Computed data for crystals that contain rhenium: densities of states near the Fermi level

For 16 crystals that contain rhenium, the table gives the densities of states near the Fermi level as calculated with SCAN in VASP. Prior to these calculations, the structures were relaxed with PBEsol. Mean atomic masses are taken from the formulas, not from the calculations.

| crystal | structure | DOS within 0.2 eV of the Fermi level (states/eV per atom) | mean atomic mass (u) |
|---|---|---|---|
| Re7W | Pmmm | 0.69 | 185.91 |
| Pt2Re2SnSb | R3m | 0.69 | 167.18 |
| VRe3 | Cmmm | 0.80 | 152.39 |
| Re3B | Cmcm | 0.52 | 142.36 |
| ZnAlRe2 | P4/mmm | 0.84 | 116.20 |
| Y2Re4GeSnC2 | Amm2 | 0.61 | 113.80 |
| Y2GaRe4GeC2 | Amm2 | 0.38 | 108.90 |
| ReSi | P2_13 | 0.61 | 107.15 |
| Y2Re4SiGeC2 | Amm2 | 0.45 | 104.74 |
| Mn3In2Re3C2 | P-4m2 | 0.70 | 97.71 |
| ReWPb2O6 | Fm-3m | 0.23 | 88.04 |
| Mn2ReSnC | P4/mmm | 0.56 | 85.36 |
| AlRe2B2 | Cmmm | 0.27 | 84.20 |
| Ba2ReWO6 | Fm-3m | 0.35 | 74.07 |
| Sr2ReWO6 | Fm-3m | 0.32 | 64.13 |
| Ca2ReWO6 | Fm-3m | 0.30 | 54.62 |

The crystals with a higher mean atomic mass mostly also have a higher density of states near the Fermi level. Compared with Mn3In2Re3C2, Re3B has the higher mean atomic mass (142.36 u against 97.71 u), yet its density of states near the Fermi level is lower, at 0.52 states/eV per atom against 0.70 states/eV per atom. The mean density of states near the Fermi level is 0.30 states/eV per atom for the 4 crystals that contain oxygen and 0.59 states/eV per atom for the others.